### Calculated formation energy and maximum atomic spin moment for crystals of space group Amm2

We look at 19 crystals of space group Amm2. Their formation energy and maximum atomic spin moment were calculated with PBE. The code was VASP. Note on the mass column: it is taken from the formula, not from the calculations.

| crystal | mean atomic mass (u) | formation energy (eV/atom) | max. spin moment of an atom (μB) |
|---|---|---|---|
| La3Ni3Si7 | 60.72 | −0.76 | 0.00 |
| ScGaFe | 56.84 | −0.43 | 1.91 |
| SrCa4Ni17As8 | 61.50 | −0.45 | 0.00 |
| NbAlNi | 59.53 | −0.43 | 0.00 |
| TaCrCo | 97.29 | −0.18 | 0.00 |
| Ni2PbBi | 133.39 | 0.09 | 0.00 |
| Zr5TiCr4Ga6 | 70.64 | −0.30 | 1.98 |
| TaVS5 | 56.03 | −0.48 | 1.05 |
| ZrCo2WO8 | 43.41 | −1.70 | 2.87 |
| ScMnCo | 52.94 | −0.25 | 2.17 |
| TiCoNi2 | 56.05 | −0.39 | 0.78 |
| Al11Ni4Cu3 | 40.12 | −0.32 | 0.00 |
| TaAlNi | 88.88 | −0.42 | 0.00 |
| ZrFeRe | 111.09 | −0.30 | 1.94 |
| Mn2Cu9Bi3 | 93.48 | 0.19 | 3.75 |
| Zr3Mn2Si3 | 58.48 | −0.40 | 3.11 |
| Cs2RbNi2Au5 | 145.35 | −0.06 | 0.32 |
| MnCu7Sb4 | 82.23 | 0.02 | 3.16 |
| HfTaNi | 139.38 | −0.21 | 0.00 |

There is no clear link between mean atomic mass and maximum atomic spin moment in these data. Compare NbAlNi and Zr3Mn2Si3. The mean atomic mass is almost equal (59.53 u, 58.48 u). The maximum atomic spin moment is not (0.00 μB, 3.11 μB). Split the table in two. The 4 crystals that contain manganese have a mean maximum atomic spin moment of 3.05 μB. The rest have a mean of 0.72 μB.

These results say nothing about whether each crystal can be made. Some of them exist only on paper.